### Calculated elastic constant C13, maximum zone-centre phonon frequency without LO shift and Young's modulus of crystals of space group P4/mmm

The table lists the elastic constant C13, maximum zone-centre phonon frequency without LO shift and Young's modulus of 17 crystals of space group P4/mmm, all calculated with PET-MAD-S 1.6 in UPET.

| crystal | C13 (GPa) | max. phonon at Γ, no LO shift (cm⁻¹) | Young's modulus (GPa) |
|---|---|---|---|
| RhW | 204.4 | 195 | 312.3 |
| TaRuCN | 171.3 | 432 | 188.7 |
| AlMo3 | 171.3 | 326 | 171.4 |
| NbCu2Ir | 137.5 | 221 | 126.3 |
| Ti3Cu2W | 117.6 | 260 | 101.5 |
| HfTi3C4 | 98.1 | 674 | 417.3 |
| Y2Sc5InN8 | 94.4 | 625 | 322.8 |
| HfAl | 86.3 | 291 | 157.7 |
| TaNbCN | 83.5 | 520 | 304.1 |
| LaSc2S4Cl | 34.9 | 334 | 44.9 |
| CdSnSeS | 29.3 | 130 | 71.6 |
| Sr6SiSN2 | 25.2 | 459 | 72.4 |
| BaMg2Pb | 24.1 | 204 | 35.4 |
| CsNaF2 | 15.2 | 273 | 36.0 |
| Cs2SnPbCl6 | 10.7 | 241 | 25.6 |
| RbBr2F | 8.2 | 288 | 15.6 |
| GaH2F | 6.6 | 1717 | 120.0 |

Of all entries, RhW shows the highest elastic constant C13 and GaH2F the lowest, with 204.4 GPa and 6.6 GPa respectively. Where the elastic constant C13 is higher, the Young's modulus is usually higher too. An exception is AlMo3 against Y2Sc5InN8: AlMo3 has the higher elastic constant C13 of the two (171.3 GPa against 94.4 GPa), yet its Young's modulus of 171.4 GPa is lower than that of Y2Sc5InN8 (322.8 GPa). On average, the elastic constant C13 is 10.0 GPa for the 3 crystals that contain fluorine and 92.0 GPa for the rest.